## Overview of formation energy, lattice parameter a and density in crystals of space group Aem2

This page collects the formation energy, lattice parameter a and density of 6 crystals of space group Aem2, as calculated with PET-MAD-S 1.6+D3(BJ) in UPET.

```
crystal,formation energy (eV/atom),a (Å),density (g/cm³)
Ga2HgS4,-0.7355,7.78,4.976
ZnIn2Se4,-0.7425,8.06,5.414
Al4SbAs2P,-0.4965,8.10,3.633
In2CdSe4,-0.7146,8.31,5.466
GaInHgTe4,-0.3761,8.69,6.398
MgAg2SnTe4,-0.3606,9.15,5.463
```

There is a general tendency here: where the density is higher, the lattice parameter a is usually larger as well. This does not hold for Ga2HgS4 and Al4SbAs2P. The density of Ga2HgS4 is higher (4.976 g/cm³ against 3.633 g/cm³), but its lattice parameter a of 7.78 Å is smaller than the 8.10 Å of Al4SbAs2P. Averaged over the 3 entries that contain indium, the density comes to 5.759 g/cm³, against 4.691 g/cm³ for the remaining crystals.

Calculations of this kind do not show whether all of these crystals can be made, and some of them exist only on paper.